**Distance to the site's neighbours and density of states near the Fermi level of point defects in crystals that contain titanium**

Here you will find 9 point defects in crystals that contain titanium, each with its distance to the site's neighbours and density of states near the Fermi level as calculated in Quantum ESPRESSO at the PBEsol level.

| crystal | crystal structure | defect | mean distance to neighbours (Å) | DOS within 0.4 eV of the Fermi level (states/eV per atom) |
|---|---|---|---|---|
| Ti3N2 | R-3c | 25% C | 2.104 | 0.6 |
| TiS2 | – | 8.33% Al, sheet | 2.405 | 0.1 |
| Zr2Ti3N5 | R-3m | 20% P | 2.559 | 0.4 |
| Ti2ReB2 | P4/mbm | 25% F | 1.993 | 0.3 |
| TiBeNi2 | P4/mmm | 25% W | 2.609 | 0.6 |
| HfTiGe2 | Pmma | 25% Zr | 2.916 | 0.5 |
| TiSi2 | Cmcm | In-doped, cell of 30 atoms | 2.815 | 0.3 |
| TiIrO4 | Cmmm | In-doped, cell of 24 atoms | 2.113 | 0.4 |
| LiTiO2 | R-3m | N-doped, cell of 28 atoms | 2.038 | 0.4 |

Of all the crystals listed, HfTiGe2 with 25% Zr comes out with the largest distance to the site's neighbours (2.916 Å), while Ti2ReB2 with 25% F has the smallest (1.993 Å). In this table, the density of states near the Fermi level and the distance to the site's neighbours show no clear relation.